### Maximum gap near the Fermi level and maximum atomic spin moment of point defects in crystals that contain indium

GPAW 26.7.0 calculations at the r2SCAN level were carried out for 9 point defects in crystals that contain indium, and the resulting maximum gap near the Fermi level and maximum atomic spin moment are tabulated below.

| crystal | crystal structure | defect | max. gap near the Fermi level (eV) | max. spin moment of an atom (μB) |
|---|---|---|---|---|
| ScInO3 | R3m | Sc vacancy, cell of 34 atoms | 1.65 | 0.48 |
| Cs2InAgF6 | Fm-3m | 16.7% O | 1.91 | 0.43 |
| InS | – | 25% P, sheet | 0.80 | 0.23 |
| InAlN2 | P3m1 | 12.5% C | 0.45 | 0.20 |
| YSc2In3N6 | Cm | Sc vacancy (site 1 of 2), cell of 23 atoms | 0.80 | 0.20 |
| YScInN3 | P3m1 | Pb-doped, cell of 24 atoms | 0.74 | 0.19 |
| MgAlInO4 | Imma | Hg-doped, cell of 28 atoms | 2.11 | 0.17 |
| In2O3 | R-3c | 12.5% Cd | 1.43 | 0.11 |
| InCl3 | – | Zn-doped, sheet, cell of 32 atoms | 4.40 | 0.06 |

Among the crystals listed, the Sc vacancy in ScInO3 has the largest maximum atomic spin moment, at 0.48 μB, and Zn-doped InCl3 the smallest, at 0.06 μB. The values in the table give no indication of a clear link between the maximum gap near the Fermi level and the maximum atomic spin moment.